Crystals of space group Cmmm that contain platinum: longitudinal speed of sound, shear modulus and maximum zone-centre phonon frequency without LO shift

The longitudinal speed of sound, shear modulus and maximum zone-centre phonon frequency without LO shift given here for 7 crystals of space group Cmmm that contain platinum are computed values. They come from MACE-MPA-0 calculations carried out with MACE 0.3.16.

| crystal | longitudinal speed of sound (km/s) | shear modulus (GPa) | max. phonon at Γ, no LO shift (cm⁻¹) |
|---|---|---|---|
| Al4CoPtRu2 | 6.3 | 107.1 | 374 |
| Al6NiPt2Ru3 | 6.0 | 95.6 | 374 |
| MnNi5Pt2 | 5.1 | 91.7 | 251 |
| FeNi2Pt | 5.1 | 83.0 | 259 |
| Fe3Co4Pt | 5.4 | 69.4 | 260 |
| Fe5NiPt2 | 4.8 | 65.0 | 217 |
| Pt2PbO3 | 3.3 | 24.4 | 602 |

There is a tendency for longitudinal speed of sound and shear modulus to move in the same direction. Crystals with a higher longitudinal speed of sound mostly show a higher shear modulus. An example against the trend is Fe3Co4Pt. Its longitudinal speed of sound of 5.4 km/s exceeds the 5.1 km/s of MnNi5Pt2. Its shear modulus of 69.4 GPa is nonetheless lower than that of MnNi5Pt2, which is 91.7 GPa. The longitudinal speed of sound of Al4CoPtRu2 is the highest in this set, at 6.3 km/s. At the other end, Pt2PbO3 has a longitudinal speed of sound of 3.3 km/s.